Listed below are 7 crystals of four elements together with their net spin moment per atom and volume per atom, as calculated with LDA in Quantum ESPRESSO 7.5.

\begin{tabular}{lrr}
\hline
crystal & net moment per atom (μB) & volume per atom (Å³) \\
\hline
MnPd3B2C2 (P-6m2) & 0.2 & 9.9 \\
HfTiV2O8 (Imm2) & 0.2 & 10.3 \\
CaCdNi4O8 (F-43m) & 0.3 & 10.5 \\
LiNbFeO4 (Imma) & 0.6 & 10.7 \\
CaTaCo5Ni5 (Cmm2) & 0.6 & 12.0 \\
V2MnCdO7 (C2) & 0.5 & 12.3 \\
CrAgTeSe (R3m) & 0.8 & 21.6 \\
\hline
\end{tabular}

There is a general tendency for the volume per atom to be larger where the net spin moment per atom is larger. The tendency breaks down for LiNbFeO4 and V2MnCdO7: LiNbFeO4 has the larger net spin moment per atom of the two (0.6 μB against 0.5 μB), yet its volume per atom (10.7 Å³) is smaller than that of V2MnCdO7 (12.3 Å³). The calculated densities are likely slightly too high, because LDA usually gives volumes slightly smaller than measured.